The table lists the calculated formation energy, elastic constant C33, elastic constant C12 and lattice thermal conductivity at 300 K of 7 crystals that contain beryllium, obtained with PBEsol in GPAW.

| crystal | structure | formation energy (eV/atom) | C33 (GPa) | C12 (GPa) | lattice thermal conductivity at 300 K (W/(m K)) |
|---|---|---|---|---|---|
| NaBeBi | P6_3/mmc | -0.011 | 32.4 | 30 | 5 |
| BeTe | wurtzite | -0.355 | 138.8 | 36 | 68 |
| Be4Te3Se | P-4m2 | -0.446 | 104.5 | 22 | 45 |
| LiBePS4 | I-4 | -0.752 | 49.4 | 17 | 6 |
| ZnBeS2 | P3m1 | -0.920 | 191.0 | 58 | 32 |
| ZnBeS2 | P-4m2 | -0.942 | 132.9 | 36 | 31 |
| Be2SeS | I-42d | -0.951 | 144.1 | 60 | 58 |

As a tendency, a higher elastic constant C33 is found together with a higher elastic constant C12. Compared with Be4Te3Se, NaBeBi has the higher elastic constant C12 (30 GPa against 22 GPa), yet its elastic constant C33 is lower, at 32.4 GPa against 104.5 GPa. In the table, the highest elastic constant C12 belongs to Be2SeS (60 GPa) and the lowest elastic constant C12 to LiBePS4 (17 GPa).